The table reports surface energy and maximum atomic spin moment for 8 films that contain cobalt. These values were not measured but calculated, with PBEsol in the unnamed code.

```
crystal          crystal structure    film  surface energy (J/m²)  max. spin moment of an atom (μB)
Al2CoCu(110)                P4/mmm   6.1 Å                  1.800                              0.23
Al2CoAg(110)                P4/mmm   6.0 Å                  1.672                              0.39
Ti2Co(100)                  I4/mmm  11.8 Å                  2.633                              0.57
CoNiB(010)                    Ima2   9.8 Å                  3.263                              1.23
Co3IrRu2(10-10)              P-3m1   4.5 Å                  2.909                              1.76
CoCu2Ag(11-20)                P3m1   5.2 Å                  1.585                              1.79
Co2CuAg(010)                    Cm   6.5 Å                  1.872                              1.83
FeCo2Ni2(100)                 C2/m   7.1 Å                  2.877                              2.64
```

The largest maximum atomic spin moment in the table is found for FeCo2Ni2(100) (2.64 μB), and the smallest maximum atomic spin moment for Al2CoCu(110) (0.23 μB). For the crystals considered here, maximum atomic spin moment and surface energy vary largely independently of each other. The surface energy of Co3IrRu2(10-10) is 2.909 J/m², that of CoCu2Ag(11-20) is 1.585 J/m², although their maximum atomic spin moments are close, at 1.76 μB and 1.79 μB.